Computed formation energies for crystals of three elements

For 15 crystals of three elements we calculated the formation energies with PBEsol, using GPAW 26.7.0. The results are collected in the table below. The mean atomic mass in the table is not a calculated result. It follows directly from the formula.

| crystal | structure | mean atomic mass (u) | formation energy (eV/atom) |
|---|---|---|---|
| Si3PbC4 | Pmm2 | 42.4 | 0.27 |
| Si6GeC5 | Cm | 25.1 | 0.26 |
| Nb2CoCu | Pm | 77.1 | −0.01 |
| Ag2SnTe3 | Cmc2_1 | 119.5 | −0.07 |
| In3AsP2 | Cm | 80.2 | −0.21 |
| IrSbTe | Pca2_1 | 147.2 | −0.44 |
| VW2Si6 | Immm | 65.2 | −0.47 |
| MgHg2S3 | Pmn2_1 | 86.9 | −0.62 |
| HgPb2Cl6 | I4/mmm | 92.0 | −0.85 |
| HfTaC2 | P4/mmm | 95.9 | −0.85 |
| Mg6Te5Se | P-3m1 | 71.9 | −0.88 |
| BiSbO4 | P-4m2 | 65.8 | −1.12 |
| Ca2CuO3 | Immm | 31.9 | −2.23 |
| NbWO4 | Cmmm | 56.8 | −2.27 |
| HfVO4 | I-4m2 | 48.9 | −2.85 |

No clear trend links mean atomic mass to formation energy in this set of crystals. Of the crystals listed, Si3PbC4 has the highest formation energy (0.27 eV/atom) and HfVO4 has the lowest formation energy (−2.85 eV/atom). Group the rows into the 4 crystals that contain oxygen and the rest. The first group has a mean formation energy of −2.12 eV/atom, the second a mean of −0.35 eV/atom.